The table lists the mean nearest-neighbour distance, density, minimum direct gap and formation energy of 18 crystals of space group I4/mcm, calculated with r2SCAN in VASP.

```
crystal,mean nearest-neighbour distance (Å),density (g/cm³),minimum direct gap (eV),formation energy (eV/atom)
SrPbO3,2.25,7.664,0.4,-1.9314
SnPbO3,2.18,9.181,2.7,-1.6057
HgPbSe2,2.86,9.140,0.4,-0.3204
GaBiO3,2.06,9.378,2.0,-1.6070
Cs3MgBr5,3.01,3.750,4.6,-2.0656
GaSe,2.60,5.192,0.3,-0.4694
InSe,2.82,5.682,0.2,-0.5639
SrZrO3,2.20,5.396,4.3,-3.6352
ZnPbTe2,2.88,7.652,0.4,-0.3792
ZnSnO3,2.06,6.554,1.2,-1.4163
KInTe2,3.05,4.819,1.6,-0.8917
LiInSe2,2.77,4.846,1.9,-0.8739
CdPbSe2,2.84,7.798,0.3,-0.5728
K4PbTe3,3.29,4.212,1.4,-0.9567
KHF2,1.54,2.461,8.1,-2.4379
YTlSe2,2.94,6.214,1.9,-1.3738
CdTiO3,2.03,6.211,2.3,-2.5044
InTe,3.03,6.037,0.2,-0.3855
```

Of all entries, HgPbSe2 has the highest formation energy, at -0.3204 eV/atom, and SrZrO3 the lowest, at -3.6352 eV/atom. Minimum direct gap and formation energy tend to move in opposite directions in this table. LiInSe2 and SrPbO3 do not fit. The minimum direct gap is larger for LiInSe2 (1.9 eV against 0.4 eV), while the formation energy of LiInSe2 is higher (-0.8739 eV/atom against -1.9314 eV/atom). For the 6 crystals that contain oxygen, the mean formation energy is -2.1167 eV/atom, against -0.9409 eV/atom for the others.